# Volume per atom and density for a set of crystals of space group P6_3/mmc

Calculations with PBE in the unnamed code were carried out for 16 crystals of space group P6_3/mmc. The table gives the resulting volume per atom and density. Unlike the other columns, the mean atomic mass is not obtained from the calculations but from the composition.

```
crystal  mean atomic mass (u)  volume per atom (Å³)  density (g/cm³)
Li                          7                  20.3             0.57
Ca3Ni                      45                  35.0             2.12
Cl                         35                  23.2             2.53
TiAl                       37                  23.9             2.60
NaF                        21                  13.1             2.66
CaO                        28                  16.7             2.79
Si3F                       26                  14.2             3.02
VBe3                       19                   9.3             3.47
Si3Ge2                     46                  16.9             4.52
Y                          89                  32.6             4.53
KHfAs                      98                  35.8             4.53
SbSe                      100                  33.0             5.05
Al2InN3                    35                  10.0             5.86
Nb3Si2O                    58                  14.3             6.79
Lu                        175                  29.0            10.03
AuRe2                     190                  15.8            19.92
```

Crystals with a higher density tend to have a higher mean atomic mass as well. VBe3 and Ca3Ni run against this tendency. VBe3 has the higher density of the two (3.47 g/cm³ against 2.12 g/cm³), yet its mean atomic mass is lower (19 u against 45 u). The lower density of Ca3Ni despite its heavier atoms is explained by its volume per atom, which is 35.0 Å³, compared with 9.3 Å³ for VBe3. Likewise, Al2InN3 does not follow the tendency when set beside Si3Ge2. Its density is higher (5.86 g/cm³ against 4.52 g/cm³ for Si3Ge2), and yet its mean atomic mass (35 u) is lower than that of Si3Ge2 (46 u). Si3Ge2 has heavier atoms than Al2InN3, yet it is less dense. The reason is the volume per atom, 16.9 Å³ for Si3Ge2 and 10.0 Å³ for Al2InN3, which outweighs the difference in mass. With PBE, the calculated volumes are usually somewhat larger than measured, and the densities therefore somewhat smaller.